For 11 crystals of space group Pmn2_1, the refractive index and minimum optical phonon frequency were calculated with the unnamed plane-wave code at the PBEsol level and are given in the table.

```
crystal	long-wavelength refractive index	min. optical phonon at Γ (cm⁻¹)
Li3TaO4	1.78	88.2
HfGeO4	2.19	89.8
Li3VO4	1.80	138.8
ZnCu2SiS4	2.77	63.1
Li3PO4	1.60	156.9
AlHO2	1.80	275.4
Mg2SeS	2.11	60.2
Li2CdSnS4	2.27	41.5
ZnAg2SiS4	2.61	36.4
InHO2	2.08	100.8
GaHO2	2.01	151.1
```

There is a tendency for the refractive index to be lower in crystals whose minimum optical phonon frequency is higher. One exception is GaHO2. Its minimum optical phonon frequency is higher than that of Li3TaO4 (151.1 cm⁻¹ against 88.2 cm⁻¹), but its refractive index, 2.01, is higher than that of Li3TaO4, 1.78.

The same kind of exception occurs for ZnCu2SiS4 and Li2CdSnS4. Although ZnCu2SiS4 has the higher minimum optical phonon frequency of the two (63.1 cm⁻¹ against 41.5 cm⁻¹), its refractive index is higher: 2.77 against 2.27. The 4 crystals that contain sulfur have a mean refractive index of 2.44. For the others, the mean is 1.89.